**Films with (11-20) faces, calculated ionisation energy, electron affinity and band gap**

This entry records ionisation energy, electron affinity and band gap for 6 films with (11-20) faces. None of the values are measured: each comes from an r2SCAN calculation in the unnamed code. These runs used structures relaxed previously with PBE.

| crystal | crystal structure | film | ionisation energy (eV) | electron affinity (eV) | band gap (eV) |
|---|---|---|---|---|---|
| MgTiO3(11-20) | R-3 | 10.2 Å | 7.15 | 3.9 | 3.264 |
| BaCaGa4P4(11-20) | P-3m1 | 3.9 Å | 3.43 | 2.6 | 0.880 |
| AlAgTe2(11-20) | R-3m | 4.1 Å | 5.83 | 3.3 | 2.508 |
| ZnCdTeSe(11-20) | R3m | 6.6 Å | 5.72 | 3.8 | 1.920 |
| KBrO3(11-20) | R3m | 18.1 Å | 6.65 | 2.1 | 4.508 |
| Y2Ni2BiSb(11-20) | R3m | 9.1 Å | 3.58 | 3.4 | 0.175 |

Band gap runs from 0.175 eV for Y2Ni2BiSb(11-20) up to 4.508 eV for KBrO3(11-20). Band gap and ionisation energy broadly go together here: a larger band gap usually comes with a higher ionisation energy. BaCaGa4P4(11-20) goes against this: its band gap is larger than that of Y2Ni2BiSb(11-20) (0.880 eV against 0.175 eV), yet its ionisation energy is lower (3.43 eV against 3.58 eV).